The table below lists the band gap and mean nearest-neighbour distance of 8 crystals that contain selenium. All values were calculated with PBEsol in VASP.

```
crystal      structure  band gap (eV)  mean nearest-neighbour distance (Å)
Ba2SeO          P4/mmm           1.40                                3.073
Rb4HfSe4         P-43m           2.51                                2.930
Hg3Pb2Te4Se       Imm2           0.42                                2.811
Cd2SeS          P4/nmm           0.00                                2.696
Na8Se3O          Pm-3m           1.59                                2.684
Cd5HgTeSe5        P3m1           0.00                                2.656
TlNi2Se2        I4/mmm           0.00                                2.535
NiSe               R3m           0.00                                2.342
```

When the crystals were compared, those with a larger mean nearest-neighbour distance mostly also had a larger band gap. This did not hold for Hg3Pb2Te4Se and Na8Se3O. The mean nearest-neighbour distance of Hg3Pb2Te4Se was larger, 2.811 Å against 2.684 Å, yet its band gap was smaller, 0.42 eV against 1.59 eV. For Na8Se3O and Cd5HgTeSe5, the mean nearest-neighbour distance was nearly equal, 2.684 Å against 2.656 Å, yet the band gap differed clearly, 1.59 eV against 0.00 eV.